### Crystals of space group P4mm and their calculated minimum direct gaps

For 6 crystals of space group P4mm, the table reports minimum direct gaps as obtained from calculations with r2SCAN. These calculations were carried out in VASP 6.6.1. The geometries used here come from an earlier relaxation with r2SCAN+rVV10. Mean atomic masses are fixed by the composition. They do not depend on the calculations.

| crystal | mean atomic mass (u) | minimum direct gap (eV) |
|---|---|---|
| Ca2GeSnF8 | 35.3 | 4.172 |
| Zn2GeSn3O6 | 54.6 | 1.781 |
| ZnSnO2 | 54.0 | 2.172 |
| MgCd2Sn3O6 | 58.4 | 0.827 |
| ZnGeO2 | 42.5 | 2.178 |
| Ge3Sn5O8 | 58.7 | 0.935 |

At 4.172 eV, the minimum direct gap of Ca2GeSnF8 is the largest in the set. At 0.827 eV, that of MgCd2Sn3O6 is the smallest. In most cases, a larger minimum direct gap goes with a lower mean atomic mass. Ge3Sn5O8 runs against this tendency when compared with MgCd2Sn3O6. Its minimum direct gap is larger, with 0.935 eV as opposed to 0.827 eV. Its mean atomic mass, however, is higher, with 58.7 u as opposed to 58.4 u. The minimum direct gap is almost identical for ZnSnO2 (2.172 eV) and ZnGeO2 (2.178 eV). The mean atomic mass, by contrast, is 54.0 u for ZnSnO2 and 42.5 u for ZnGeO2. The calculations do not establish that all of these crystals can be made. Several exist only as theoretical structures.